The table covers 11 films with (001) faces. Its columns give the minimum direct gap and ionisation energy, as calculated with HSE06 in VASP 6.6.1. Structure relaxation was done earlier, with PBE.

```
crystal     crystal structure             film  minimum direct gap (eV)  ionisation energy (eV)
AlPO4(001)               P2_1            9.0 Å                      5.5                     9.1
ZnWO4(001)               P2/c            5.0 Å                      5.5                     9.0
LiCl(001)           rock salt           10.3 Å                      7.1                     8.1
SnO2(001)              rutile            4.9 Å                      2.1                     7.4
CsI3(001)                Pnma           10.5 Å                      2.8                     6.8
AgCl(001)           rock salt           16.8 Å                      3.8                     6.6
MgO(001)            rock salt            8.5 Å                      4.9                     6.4
TlI(001)            rock salt            3.6 Å                      3.5                     5.8
Ge(001)              P4_32_12  5.3 Å, H-capped                      2.6                     5.6
GaN(001)            rock salt            6.4 Å                      2.3                     5.2
SnSe(001)           rock salt            6.0 Å                      1.1                     4.4
```

- Among these crystals, the ionisation energy is highest for AlPO4(001) and lowest for SnSe(001). The values are 9.1 eV and 4.4 eV.
- The minimum direct gap and the ionisation energy tend to rise together. A larger minimum direct gap usually goes with a higher ionisation energy.
- TlI(001) goes against this tendency when set beside SnO2(001). Its minimum direct gap is larger (3.5 eV against 2.1 eV). Its ionisation energy is lower (5.8 eV against 7.4 eV).
- An additional exception involves MgO(001) and CsI3(001). MgO(001) has a larger minimum direct gap, with 4.9 eV against 2.8 eV for CsI3(001). Its ionisation energy of 6.4 eV is nevertheless lower than the 6.8 eV of CsI3(001).
- The table holds 4 crystals that contain oxygen. The mean ionisation energy is 8.0 eV for these and 6.1 eV for the rest.